The table lists the elastic constant C44, volume per atom and shear modulus of 7 crystals of space group I4/mmm, calculated with PET-OMat-S in UPET 0.3.1.

| crystal | C44 (GPa) | volume per atom (Å³) | shear modulus (GPa) |
|---|---|---|---|
| ZrTi2N3 | 113.82 | 10.6 | 139.98 |
| ZrCo2Si2 | 103.32 | 13.6 | 98.82 |
| Y2InN3 | 101.70 | 14.3 | 98.13 |
| Al2CoNi | 126.60 | 11.9 | 67.68 |
| YAl8Au4 | 10.22 | 17.9 | 25.62 |
| Hg5Te4S | 12.19 | 28.0 | 15.34 |
| SrLi2Ga2 | 12.44 | 22.4 | 13.68 |

In general, the volume per atom falls as the shear modulus rises, although not in every case. The tendency does not hold between ZrCo2Si2 and Al2CoNi: the shear modulus is 98.82 GPa for ZrCo2Si2 and 67.68 GPa for Al2CoNi, but the volume per atom is 13.6 Å³ for ZrCo2Si2 and 11.9 Å³ for Al2CoNi, so ZrCo2Si2 has the larger volume per atom.